## Outward shift of the neighbours and maximum atomic spin moment of point defects in crystals that contain indium

This table gathers calculated values of the outward shift of the neighbours and maximum atomic spin moment for 9 point defects in crystals that contain indium. All of them come from PBE calculations run in the unnamed plane-wave code.

| crystal | crystal structure | defect | mean outward shift of neighbours (Å) | max. spin moment of an atom (μB) |
|---|---|---|---|---|
| InCuO2 | P6_3/mmc | Cu vacancy, cell of 31 atoms | 0.08 | 0.1 |
| Ga3InO6 | R3 | In vacancy, cell of 39 atoms | 0.12 | 0.5 |
| Y3InN4 | R-3m | In vacancy, +1.2% biaxial strain in the (0001) plane, cell of 31 atoms | 0.13 | 0.1 |
| InBO3 | R-3c | In vacancy, cell of 39 atoms | 0.14 | 0.2 |
| InHO2 | Pmn2_1 | In vacancy, cell of 31 atoms | 0.16 | 0.5 |
| InAlN2 | Cm | In vacancy (site 3 of 3), cell of 35 atoms | 0.18 | 0.6 |
| ScGaIn2O6 | R3 | Sc vacancy, cell of 39 atoms | 0.21 | 0.5 |
| AlInO3 | R3m | Al vacancy, cell of 34 atoms | 0.29 | 0.5 |
| MnIn2FeO6 | P-6m2 | In vacancy, cell of 29 atoms | 0.30 | 2.9 |

Looking at the outward shift of the neighbours column, the In vacancy in MnIn2FeO6 stands at the top with 0.30 Å, whereas the Cu vacancy in InCuO2, at 0.08 Å, has the smallest outward shift of the neighbours of the table. Across the table, crystals with a larger maximum atomic spin moment mostly have a larger outward shift of the neighbours as well, although the link is not strict. One exception is the In vacancy in Ga3InO6 compared with the In vacancy in InBO3. Although the maximum atomic spin moment of the In vacancy in Ga3InO6 is larger, at 0.5 μB against 0.2 μB, its outward shift of the neighbours of 0.12 Å is smaller than the 0.14 Å of the In vacancy in InBO3.